Calculated ionisation energy and electron affinity for films with (311) faces

The table lists ionisation energy and electron affinity for 7 films with (311) faces, all calculated with PBEsol in the unnamed plane-wave code.

```
crystal,crystal structure,film,ionisation energy (eV),electron affinity (eV)
CaF2(311),fluorite,6.5 Å,8.1,1.8
Li2O(311),antifluorite,5.5 Å,3.6,1.4
NaLi9O5(311),–,"14 Å, Na at the surface",2.9,1.3
Li9CuO5(311),–,"14 Å, Cu at the surface",3.3,1.3
Cu2O(311),Pn-3m,6.4 Å,4.8,4.2
Li9AgO5(311),–,"14 Å, Ag at the surface",4.8,3.7
Si(311),diamond,"6.6 Å, H-capped",5.2,3.5
```

On the whole, crystals with a larger electron affinity also have a higher ionisation energy, though not without exception. Cu2O(311) goes against this: its electron affinity is larger than that of CaF2(311) (4.2 eV against 1.8 eV), yet its ionisation energy of 4.8 eV is lower than the 8.1 eV of CaF2(311). Averaged over the 4 crystals that contain lithium, the electron affinity is 1.9 eV. The remaining crystals average 3.2 eV.